# Density, formation energy and mean nearest-neighbour distance of crystals that contain indium

The table below collects the density, formation energy and mean nearest-neighbour distance for 10 crystals that contain indium, computed with PET-OMat-S+D3(BJ) in UPET. Unlike the other columns, the mean atomic mass follows from the formula alone. Some of these crystals exist only on paper, and calculations of this kind cannot tell whether all of them can be made.

| crystal | density (g/cm³) | mean atomic mass (u) | formation energy (eV/atom) | mean nearest-neighbour distance (Å) |
|---|---|---|---|---|
| Y2InN3 (Immm) | 6.671 | 55.8 | -1.25 | 2.391 |
| Ga3InN4 (P-43m) | 6.311 | 47.5 | -0.43 | 1.993 |
| In4BiP3 (P-43m) | 5.547 | 95.1 | -0.05 | 2.621 |
| Sc3InN4 (P2_1/m) | 5.477 | 38.2 | -1.55 | 2.231 |
| Ga3In2As5 (Imm2) | 5.384 | 81.3 | -0.23 | 2.493 |
| Sc6AlGa2InN10 (Amm2) | 5.278 | 34.6 | -1.36 | 2.150 |
| InBr (Cmcm) | 5.152 | 97.4 | -0.87 | 3.029 |
| In2SeS (P6_3mc) | 5.069 | 85.2 | -0.54 | 2.599 |
| AlGa2In3Se4S2 (Cm) | 4.755 | 74.2 | -0.58 | 2.478 |
| AlInAsP (R3m) | 4.272 | 61.9 | -0.29 | 2.469 |

On the whole, mean nearest-neighbour distance and mean atomic mass go up together, in the sense that crystals whose mean nearest-neighbour distance is larger mostly have a higher mean atomic mass. Not every pair fits. With 2.231 Å, Sc3InN4 has a larger mean nearest-neighbour distance than Ga3InN4 (1.993 Å), and still its mean atomic mass of 38.2 u is lower than that of Ga3InN4, 47.5 u. Nothing in the table has a mean nearest-neighbour distance above that of InBr, 3.029 Å, or below that of Ga3InN4, 1.993 Å.